The volume per atom and band gap given below for 7 crystals that contain yttrium were obtained from rVV10 calculations performed with Quantum ESPRESSO 7.5. Calculations of this kind do not show whether all of these crystals can be made, and some of them exist only on paper.

```
crystal   structure  volume per atom (Å³)  band gap (eV)
NaYF4          R-3m                14.014          6.397
YBi2ClO4     P4/mmm                17.120          1.236
YAl2InN4      P-42m                13.821          1.147
Y2Ge2Te5      P-3m1                32.203          0.882
YSiTe3        P-31m                33.631          0.641
YPbPI2        P-6m2                42.286          0.551
Y4Te3          R-3m                31.172          0.000
```

- NaYF4 shows the largest band gap of all entries, 6.397 eV. At the other end of the range lies Y4Te3, with 0.000 eV.
- In most cases, a crystal whose volume per atom is larger has a band gap that is smaller.
- YSiTe3 and Y4Te3 depart from this trend: YSiTe3 has the larger volume per atom (33.631 Å³ against 31.172 Å³), yet its band gap is larger (0.641 eV against 0.000 eV).